## Table of minimum direct gaps for crystals of space group R3

For 9 crystals of space group R3, we calculated the minimum direct gaps with LAK, using VASP, and gathered the results in the table. For the geometry, an earlier relaxation with PBE was used. Mean atomic masses need no calculations of this kind, since the formula fixes them.

```json
[
  {"crystal": "LuAl2GaO6", "minimum direct gap (eV)": 4.9, "mean atomic mass (u)": 39.47},
  {"crystal": "La5ScO9", "minimum direct gap (eV)": 4.4, "mean atomic mass (u)": 58.90},
  {"crystal": "Al2Te3", "minimum direct gap (eV)": 1.2, "mean atomic mass (u)": 87.35},
  {"crystal": "Li2NbSbO6", "minimum direct gap (eV)": 3.7, "mean atomic mass (u)": 32.45},
  {"crystal": "Cd2GeSnO6", "minimum direct gap (eV)": 2.0, "mean atomic mass (u)": 51.22},
  {"crystal": "Lu3GaO6", "minimum direct gap (eV)": 4.4, "mean atomic mass (u)": 69.06},
  {"crystal": "NbAlCd2S6", "minimum direct gap (eV)": 1.5, "mean atomic mass (u)": 53.71},
  {"crystal": "Li2TaNbO6", "minimum direct gap (eV)": 4.1, "mean atomic mass (u)": 38.37},
  {"crystal": "Sn3PO4F3", "minimum direct gap (eV)": 4.2, "mean atomic mass (u)": 46.19}
]
```

In this set, the mean atomic mass does not follow the minimum direct gap in any obvious way.